**Crystals that contain zinc: mean nearest-neighbour distance and band gap**

Here we compare 14 crystals that contain zinc. For each one the table gives the mean nearest-neighbour distance and band gap. The values come from PBEsol calculations in VASP 6.6.1.

```
crystal         structure  mean nearest-neighbour distance (Å)  band gap (eV)
La2ZnO4            I4/mmm                                2.134          0.394
Zn2CdSn             F-43m                                2.960          0.000
KZnAs               P-6m2                                2.788          0.296
Mg3Zn5Cd2Te10          Pm                                2.679          1.120
Sc2ZnSe4           spinel                                2.512          0.000
ScZn2S3F            P-6m2                                2.390          1.601
Zn3Cd5Te2Se2S4         Cm                                2.451          0.228
ZrZnBr6               R-3                                2.606          1.807
ZnCd3Te4             Amm2                                2.723          0.656
ZnSnO2               P3m1                                2.067          0.000
MgZn2Se2S            P3m1                                2.593          0.000
Zn4Se3S             P-6m2                                2.372          0.280
ZnAu7                P2/m                                2.801          0.000
MgZn2InPt2           Imm2                                2.672          0.000
```

The mean nearest-neighbour distance neither rises nor falls in any clear way with the band gap here. With PBEsol, band gaps usually come out smaller than measured values.